Here we have calculated the effective electron mass and minimum direct gap for 10 crystals that contain hafnium, using LDA as the method and GPAW as the program, and collected the results in a table. Before these calculations, the crystal structures had already been relaxed with a different method, r2SCAN. We should keep in mind that the mean atomic mass is fixed by the formula and is therefore not a calculated result.

| crystal | structure | mean atomic mass (u) | electron mass (mₑ) | minimum direct gap (eV) |
|---|---|---|---|---|
| HfTiGe2O6 | Fm-3m | 47 | 0.3 | 1.652 |
| HfSnO4 | P-42_1m | 60 | 0.4 | 2.547 |
| Hf2GeSnO8 | Cm | 56 | 0.5 | 2.743 |
| KHf2BiO6 | I-42m | 70 | 0.5 | 2.397 |
| Hf3Si5C8 | P-4 | 48 | 0.5 | 0.430 |
| HfSi2GeO8 | P-1 | 36 | 0.5 | 2.677 |
| HfZnN2 | R-3m | 68 | 0.6 | 2.560 |
| Hf2SiSnO8 | I-4m2 | 53 | 0.6 | 3.442 |
| HfSnO4 | Pmma | 60 | 0.8 | 3.008 |
| Li2HfTeO6 | R3 | 42 | 0.8 | 3.612 |

As a rule of thumb for this table, a larger minimum direct gap mostly comes with a larger effective electron mass, even if not every pair of crystals follows it. Not every pair follows the trend, however. HfSnO4 (P-42_1m) has a larger minimum direct gap than Hf3Si5C8, with 2.547 eV compared with 0.430 eV, but its effective electron mass of 0.4 mₑ is smaller than the 0.5 mₑ of Hf3Si5C8. If we sort the table by minimum direct gap, Li2HfTeO6 comes out on top with 3.612 eV, and Hf3Si5C8 sits at the bottom with 0.430 eV.